## Elastic constant C11, elastic constant C13, maximum zone-centre phonon frequency without LO shift and volume per atom in crystals of space group P4mm

Here are 13 crystals of space group P4mm, each with its elastic constant C11, elastic constant C13, maximum zone-centre phonon frequency without LO shift and volume per atom. None of these numbers is measured. They come from PET-OMat-S calculations that I ran in UPET.

```
crystal,C11 (GPa),C13 (GPa),"max. phonon at Γ, no LO shift (cm⁻¹)",volume per atom (Å³)
Nb2W2CN,415.6,193.3,634,13.0
TaCr2WN2,509.1,143.0,577,11.0
Al3CoPtIr,264.2,181.2,387,13.4
TiAlCoIr,264.8,161.0,385,13.6
Al2CoNi2Pt,212.8,167.4,325,12.4
MnZnAlCu,196.5,103.0,319,13.2
TiTaCoRu,300.3,165.2,282,14.7
TiNiCuW,174.1,164.8,275,13.7
MnFe3Ni2Pd2,224.6,86.1,261,12.8
TiZnNiCu,143.5,107.2,258,13.3
Fe2Co3Ag3,160.4,108.0,234,13.9
NbCo2Mo,231.0,155.3,224,13.9
Cu2GeAsP,83.7,48.6,219,18.0
```

Crystals with a higher elastic constant C11 mostly turn out to have a higher maximum zone-centre phonon frequency without LO shift as well. NbCo2Mo and TiNiCuW break the pattern. With 231.0 GPa, NbCo2Mo has the higher elastic constant C11 (against 174.1 GPa for TiNiCuW), while its maximum zone-centre phonon frequency without LO shift of 224 cm⁻¹ is lower than the 275 cm⁻¹ of TiNiCuW. TiTaCoRu and Al3CoPtIr also go against the trend. With 300.3 GPa, the elastic constant C11 of TiTaCoRu is higher than the 264.2 GPa of Al3CoPtIr, but its maximum zone-centre phonon frequency without LO shift is lower, at 282 cm⁻¹ compared with 387 cm⁻¹. Of all the crystals in the table, Nb2W2CN has the highest maximum zone-centre phonon frequency without LO shift, 634 cm⁻¹. The lowest maximum zone-centre phonon frequency without LO shift, 219 cm⁻¹, belongs to Cu2GeAsP. If I separate the 3 crystals that contain tungsten from the others, their mean maximum zone-centre phonon frequency without LO shift comes to 495 cm⁻¹, compared with 289 cm⁻¹.